This table holds calculated values of maximum zone-centre phonon frequency without LO shift, volume per atom and minimum optical phonon frequency for 12 crystals of space group Pmm2. The calculations used PET-OMat-S and were run in UPET 0.3.1.

| crystal | max. phonon at Γ, no LO shift (cm⁻¹) | volume per atom (Å³) | min. optical phonon at Γ (cm⁻¹) |
|---|---|---|---|
| TiAlSb2O6 | 708 | 12.695 | −103.77 |
| Nb3AlCN3 | 632 | 10.665 | −94.16 |
| Sr2InPS6 | 478 | 24.685 | −204.60 |
| La2Al3Sn | 390 | 26.099 | 40.08 |
| Hf4Ta3VSi8 | 386 | 16.672 | −58.84 |
| CoNiAsP | 357 | 13.120 | −49.13 |
| Al5NiCu2 | 353 | 13.971 | 69.19 |
| BaNiTeS | 296 | 26.245 | −114.74 |
| In2Ni6BiSb | 282 | 16.257 | 54.80 |
| Fe2Co2Ni3Pd | 267 | 11.610 | 135.34 |
| Co5CuSn2 | 245 | 13.161 | 79.92 |
| MnCoPdPt5 | 206 | 14.816 | 71.10 |

- Of all entries, Fe2Co2Ni3Pd has the highest minimum optical phonon frequency, 135.34 cm⁻¹, and Sr2InPS6 the lowest, −204.60 cm⁻¹.
- The table shows a tendency for the minimum optical phonon frequency to drop as the maximum zone-centre phonon frequency without LO shift rises.
- An exception appears between La2Al3Sn (maximum zone-centre phonon frequency without LO shift 390 cm⁻¹, minimum optical phonon frequency 40.08 cm⁻¹) and BaNiTeS (maximum zone-centre phonon frequency without LO shift 296 cm⁻¹, minimum optical phonon frequency −114.74 cm⁻¹). The maximum zone-centre phonon frequency without LO shift is higher for La2Al3Sn, but its minimum optical phonon frequency is higher.
- TiAlSb2O6 and Sr2InPS6 do not follow the tendency either. TiAlSb2O6 reaches the higher maximum zone-centre phonon frequency without LO shift of the two (708 cm⁻¹ against 478 cm⁻¹), yet its minimum optical phonon frequency (−103.77 cm⁻¹) is higher than that of Sr2InPS6 (−204.60 cm⁻¹).

Imaginary phonon frequencies appear in the table with a minus sign. A structure that has one is not stable in the form computed here.